The lattice parameter a and band gap of 6 crystals of space group Fd-3m that contain oxygen were calculated with LDA, using CP2K, and are given in the table. Mean atomic mass is taken from the formula alone.

```
crystal	a (Å)	mean atomic mass (u)	band gap (eV)
Ni3O4	7.92	34.3	0.0
La2Ti2O7	10.31	44.1	2.9
RbGaO2	8.29	46.8	2.5
Zr2CO	9.17	52.6	0.0
Sb2O3	10.89	58.3	2.9
Bi2O3	11.07	93.2	2.2
```

Crystals with a higher mean atomic mass mostly have a larger lattice parameter a, with some exceptions. RbGaO2 and La2Ti2O7 go against this: RbGaO2 has the higher mean atomic mass (46.8 u against 44.1 u) but the smaller lattice parameter a (8.29 Å against 10.31 Å). Bi2O3 has the largest lattice parameter a at 11.07 Å. Ni3O4 has the smallest lattice parameter a at 7.92 Å.